We calculate the maximum atomic spin moment and lattice parameter a of 7 crystals of space group C222 with PBEsol in the unnamed plane-wave code, and the table below gives the results. We take the mean atomic mass from the formula, not from the calculations.

```
crystal   mean atomic mass (u)  max. spin moment of an atom (μB)  a (Å)
Fe2TeSe                     80                               2.4   5.60
HfTiV2O8                    38                               0.8   5.35
V2Zn5In                     68                               2.0   5.40
V2Zn3Al3                    47                               0.6   5.18
V2Zn5Al                     57                               1.8   5.31
Mg4CoNi                     36                               0.8   5.12
Mn2TeSe                     79                               3.9   5.80
```

Mn2TeSe has the largest maximum atomic spin moment in the table, 3.9 μB, and V2Zn3Al3 has the smallest maximum atomic spin moment, 0.6 μB. Sorting the rows by maximum atomic spin moment shows that the lattice parameter a mostly grows along with it, so a larger maximum atomic spin moment tends to mean a larger lattice parameter a.

V2Zn5Al and HfTiV2O8 go against this tendency. The maximum atomic spin moment of V2Zn5Al is larger (1.8 μB against 0.8 μB), yet its lattice parameter a is smaller (5.31 Å against 5.35 Å). Among the crystals that contain vanadium, 4 in all, the mean maximum atomic spin moment is 1.3 μB. For the rest it is 2.4 μB.